For 8 germanium-doped crystals that contain silicon, the change in volume per atom and distance to the site's neighbours given in the table were obtained from CHGNet 0.3.0 calculations performed with the chgnet package.

```
crystal    crystal structure                      defect  change in volume (%)  mean distance to neighbours (Å)
Mn3Si                  Fm-3m  Ge-doped, cell of 32 atoms                 0.486                             2.48
Sr3SiO                  Imma  Ge-doped, cell of 40 atoms                 0.300                             3.62
Ba3SiO5               I4/mcm  Ge-doped, cell of 72 atoms                 0.596                             1.78
Si3N4                  I-43d  Ge-doped, cell of 28 atoms                 1.573                             1.85
CaAl2Si2               P-3m1  Ge-doped, cell of 30 atoms                 0.132                             2.57
Si5Sn                   C2/m  Ge-doped, cell of 36 atoms                -1.200                             2.43
Co2NiSi6              I4/mmm  Ge-doped, cell of 36 atoms                 0.556                             2.40
LaNbSi2O8              I-4m2  Ge-doped, cell of 48 atoms                 0.967                             1.75
```

Across the table, the change in volume per atom generally runs opposite to the distance to the site's neighbours: where the distance to the site's neighbours is larger, the change in volume per atom is usually smaller. Not all pairs follow the trend. For Ge-doped Sr3SiO, the distance to the site's neighbours is larger than for Ge-doped Si5Sn (3.62 Å against 2.43 Å), while the change in volume per atom of Ge-doped Sr3SiO (0.300 %) is larger than that of Ge-doped Si5Sn (-1.200 %). The largest change in volume per atom in the table is found for Ge-doped Si3N4, at 1.573 %, and the smallest for Ge-doped Si5Sn, at -1.200 %. While the distance to the site's neighbours hardly differs between Ge-doped Si5Sn (2.43 Å) and Ge-doped Co2NiSi6 (2.40 Å), the change in volume per atom does, being -1.200 % for the former and 0.556 % for the latter.